## Crystals of space group R3m: elastic constant C12 and elastic constant C13

The table lists the elastic constant C12 and elastic constant C13 of 11 crystals of space group R3m, all calculated with Stillinger-Weber in LAMMPS 22 Jul 2025.

| crystal | C12 (GPa) | C13 (GPa) |
|---|---|---|
| Zn8Hg2Te4SeS5 | 78.55 | 62.9 |
| Zn5Te2SeS2 | 83.22 | 61.2 |
| Cd2Hg5S7 | 46.84 | 44.0 |
| Cd3Hg4Se3S4 | 40.55 | 38.1 |
| Cd4Hg4TeSe4S3 | 36.81 | 34.8 |
| Cd3HgSe3S | 35.32 | 32.7 |
| Cd8TeSe4S3 | 33.47 | 30.0 |
| Cd5Te2Se2S | 30.99 | 29.5 |
| Cd4Te2SeS | 31.10 | 29.3 |
| Cd3HgTe3Se | 31.51 | 29.1 |
| ZnCd4Te5 | 32.62 | 28.6 |

The elastic constant C12 spans from Cd5Te2Se2S, at 30.99 GPa, to Zn5Te2SeS2, at 83.22 GPa. Sort by elastic constant C12 and the elastic constant C13 mostly climbs along, though a few crystals step out of line. ZnCd4Te5 breaks this: its elastic constant C12 is higher than that of Cd5Te2Se2S, 32.62 GPa against 30.99 GPa, yet its elastic constant C13 is lower, 28.6 GPa against 29.5 GPa. Averaged over the 3 crystals that contain zinc, the elastic constant C12 is 64.80 GPa, against 35.82 GPa for the rest.